Table of extinction coefficient at 589 nm and density of states near the Fermi level: crystals that contain gallium

The table gives extinction coefficient at 589 nm and density of states near the Fermi level for 7 crystals that contain gallium, calculated with PBEsol in VASP. The column of mean atomic mass needs no calculation, only the formula.

| crystal | structure | mean atomic mass (u) | extinction coefficient at 589 nm | DOS within 0.2 eV of the Fermi level (states/eV per atom) |
|---|---|---|---|---|
| Li2GaRh | F-43m | 46.63 | 3.563 | 0.3 |
| Mn4Ga5Ni | P4/mmm | 62.71 | 2.890 | 0.5 |
| GaBSbAs | Pmm2 | 69.30 | 0.901 | 0.1 |
| GaInCuO4 | R3m | 44.58 | 0.414 | 0.3 |
| NdGaO3 | cubic perovskite | 52.39 | 0.398 | 1.6 |
| PrGaO3 | cubic perovskite | 51.73 | 0.124 | 1.8 |
| CeGaO3 | cubic perovskite | 51.57 | 0.012 | 1.8 |

- At the top of the range in extinction coefficient at 589 nm stands Li2GaRh, with 3.563. At the bottom stands CeGaO3, with 0.012.
- Crystals with a higher density of states near the Fermi level mostly have a lower extinction coefficient at 589 nm.
- Li2GaRh and GaBSbAs are an exception. The density of states near the Fermi level of Li2GaRh, 0.3 states/eV per atom, exceeds that of GaBSbAs, 0.1 states/eV per atom, yet the extinction coefficient at 589 nm of Li2GaRh is higher: 3.563 against 0.901.
- The 4 crystals that contain oxygen have a mean extinction coefficient at 589 nm of 0.237. The others average 2.451.